# Crystals that contain palladium: bulk modulus and volume per atom

PET-OMat-S calculations in UPET 0.3.1 gave the bulk modulus and volume per atom listed here for 13 crystals that contain palladium.

| crystal | bulk modulus (GPa) | volume per atom (Å³) |
|---|---|---|
| NiPdB2 (Pmn2_1) | 200.7 | 9.37 |
| Co6Pd (P-3m1) | 171.2 | 11.60 |
| Fe4CoPd (Pm) | 169.7 | 12.36 |
| Co2Pd2Si3Ge (Pm) | 159.3 | 13.68 |
| Ni3Pd2PtSiGe2 (Pm) | 164.3 | 13.68 |
| CaPd4O8 (R-3m) | 79.6 | 14.53 |
| NiPd3Si8 (Pm-3m) | 128.1 | 15.58 |
| NiPd2PtGe4 (Pm) | 127.1 | 15.99 |
| Pd4SiGe3 (Pm) | 126.6 | 16.24 |
| CoPdSe2 (R-3m) | 85.0 | 18.59 |
| PdPt2Te3 (Cmc2_1) | 95.0 | 22.30 |
| Au3PdSn4 (P2/m) | 71.0 | 23.05 |
| LiY3Cd2Pd2 (R-3m) | 49.7 | 24.14 |

Broadly, bulk modulus and volume per atom run opposite, so a higher bulk modulus usually means a smaller volume per atom. The trend fails for Pd4SiGe3 against CaPd4O8. With the higher bulk modulus (126.6 GPa against 79.6 GPa), Pd4SiGe3 has the larger volume per atom (16.24 Å³ against 14.53 Å³). The volume per atom is largest for LiY3Cd2Pd2, at 24.14 Å³, and smallest for NiPdB2, at 9.37 Å³.